This table holds calculated density of states near the Fermi level and Fermi velocity for 14 crystals that contain silver, obtained with RPBE in GPAW 26.7.0. The structures had been relaxed beforehand with PBEsol. The mean atomic mass needed no calculation beyond the formula.

```
crystal,structure,DOS within 0.2 eV of the Fermi level (states/eV per atom),mean atomic mass (u),mean Fermi velocity (×10⁵ m/s)
VAgTe2,R-3m,0.872,104,1.649
CoCuAgBi,P3m1,0.784,110,2.563
Ag2O,CdI2 type,0.633,77,3.809
InAgTeO,P3m1,0.444,92,4.443
InAgBi,Imm2,0.439,144,9.278
CuAgAuBi,P3m1,0.410,144,7.773
CuAgPdBi,P3m1,0.375,122,7.595
Cu2AgBi,F-43m,0.354,111,7.508
AlAg3,Cu3Au type,0.288,88,12.115
YAgTeO,P3m1,0.269,85,2.879
AgSbTe2,R-3m,0.268,121,6.892
InCu2Ag,F-43m,0.265,87,12.901
AlCu2Ag,F-43m,0.264,65,12.410
Cu2AgSn,F-43m,0.221,88,12.132
```

Crystals with a higher Fermi velocity mostly had a lower density of states near the Fermi level. A counterexample was InAgBi compared with YAgTeO. Its Fermi velocity of 9.278 ×10⁵ m/s exceeded the 2.879 ×10⁵ m/s of YAgTeO, but its density of states near the Fermi level of 0.439 states/eV per atom was higher than the 0.269 states/eV per atom of YAgTeO. Of all entries, the density of states near the Fermi level was highest for VAgTe2 (0.872 states/eV per atom) and lowest for Cu2AgSn (0.221 states/eV per atom).